Results on ionisation energy, electron affinity and minimum direct gap for films that contain nitrogen

Below are the ionisation energy, electron affinity and minimum direct gap of 11 films that contain nitrogen. All values come from LDA calculations run in VASP 6.6.1. As input, the calculations used structures previously relaxed with r2SCAN.

```json
[
  {"crystal": "Hf2N2O(001)", "crystal structure": "C2/c", "film": "4.8 Å", "ionisation energy (eV)": 2.93, "electron affinity (eV)": 2.533, "minimum direct gap (eV)": 0.8},
  {"crystal": "Ga5AsP3N(100)", "crystal structure": "Imm2", "film": "3.8 Å", "ionisation energy (eV)": 5.23, "electron affinity (eV)": 4.676, "minimum direct gap (eV)": 0.6},
  {"crystal": "ScIn2N3(100)", "crystal structure": "Cmc2_1", "film": "5.3 Å", "ionisation energy (eV)": 5.45, "electron affinity (eV)": 4.723, "minimum direct gap (eV)": 1.0},
  {"crystal": "B2PN(11-20)", "crystal structure": "R3m", "film": "7.2 Å", "ionisation energy (eV)": 5.27, "electron affinity (eV)": 5.088, "minimum direct gap (eV)": 0.8},
  {"crystal": "MgSiN2(11-20)", "crystal structure": "R-3m", "film": "8.5 Å", "ionisation energy (eV)": 4.95, "electron affinity (eV)": 2.507, "minimum direct gap (eV)": 2.4},
  {"crystal": "Li2CN2(100)", "crystal structure": "I4/mmm", "film": "3.7 Å", "ionisation energy (eV)": 5.19, "electron affinity (eV)": 1.599, "minimum direct gap (eV)": 3.6},
  {"crystal": "Ga2PN(11-20)", "crystal structure": "R3m", "film": "5.3 Å", "ionisation energy (eV)": 5.41, "electron affinity (eV)": 4.819, "minimum direct gap (eV)": 0.7},
  {"crystal": "YScInN3(010)", "crystal structure": "Imm2", "film": "9.4 Å", "ionisation energy (eV)": 4.20, "electron affinity (eV)": 3.046, "minimum direct gap (eV)": 1.3},
  {"crystal": "ScAlN2(110)", "crystal structure": "P4/mmm", "film": "15.0 Å", "ionisation energy (eV)": 3.93, "electron affinity (eV)": 2.912, "minimum direct gap (eV)": 1.0},
  {"crystal": "MgGa2SiN4(100)", "crystal structure": "I-42m", "film": "11.4 Å", "ionisation energy (eV)": 6.21, "electron affinity (eV)": 6.010, "minimum direct gap (eV)": 0.2},
  {"crystal": "Al3GaP2N2(11-20)", "crystal structure": "P3m1", "film": "8.7 Å", "ionisation energy (eV)": 5.28, "electron affinity (eV)": 4.367, "minimum direct gap (eV)": 0.9}
]
```

In general, the electron affinity is larger where the ionisation energy is higher, with some exceptions. For Li2CN2(100) and ScAlN2(110), things go the other way: Li2CN2(100) leads in ionisation energy with 5.19 eV against 3.93 eV, but its electron affinity is smaller, at 1.599 eV compared with 2.912 eV. For B2PN(11-20) and Li2CN2(100), the ionisation energy is about the same (5.27 eV, 5.19 eV), while the electron affinity differs clearly (5.088 eV, 1.599 eV). Averaged over the 4 crystals that contain gallium, the ionisation energy is 5.53 eV, compared with 4.56 eV for all others.